This table holds calculated mean nearest-neighbour distance, Young's modulus, Debye temperature and Poisson's ratio for 12 crystals that contain copper. The method is PET-OMAD-S, and the program is UPET.

| crystal | structure | mean nearest-neighbour distance (Å) | Young's modulus (GPa) | elastic Debye temperature (K) | Poisson's ratio |
|---|---|---|---|---|---|
| Ga2CuPSe2 | I-4m2 | 2.362 | 86.8 | 306.54 | 0.2986 |
| CuRu3 | Pmm2 | 2.583 | 311.8 | 450.83 | 0.3124 |
| CuAu3Sn2Sb2 | P2 | 2.726 | 64.0 | 176.21 | 0.3807 |
| Al4CuIr | Pmmn | 2.504 | 101.3 | 325.94 | 0.3414 |
| CuRu | R-3m | 2.605 | 217.3 | 392.97 | 0.3388 |
| AlInCu2Se4 | I-4 | 2.421 | 61.1 | 243.62 | 0.3423 |
| CuRh3 | P-6m2 | 2.628 | 298.2 | 439.66 | 0.3006 |
| Ga4Cu2P2SeS3 | C2 | 2.305 | 93.4 | 346.10 | 0.3026 |
| Al3CuAg | Cm | 2.645 | 90.7 | 333.12 | 0.3478 |
| Mg4Cu4Sn3Sb | P-43m | 2.662 | 95.2 | 310.26 | 0.2702 |
| YSc3Cu4 | Im-3m | 2.829 | 99.8 | 332.71 | 0.3052 |
| CuGePS | R3m | 2.214 | 96.0 | 360.22 | 0.3109 |

The Young's modulus ranges from 61.1 GPa for AlInCu2Se4 up to 311.8 GPa for CuRu3. Crystals with a higher Young's modulus mostly have a higher Debye temperature too. Compare Al4CuIr and Ga4Cu2P2SeS3. The Young's modulus of Al4CuIr is higher, 101.3 GPa against 93.4 GPa, but its Debye temperature is lower: 325.94 K against 346.10 K. The same thing happens with Mg4Cu4Sn3Sb and Al3CuAg. The Young's modulus of Mg4Cu4Sn3Sb is higher (95.2 GPa against 90.7 GPa), but its Debye temperature, 310.26 K, is lower than that of Al3CuAg, which is 333.12 K.

Calculations of this kind do not show whether all of these crystals can be made, and some of them exist only on paper.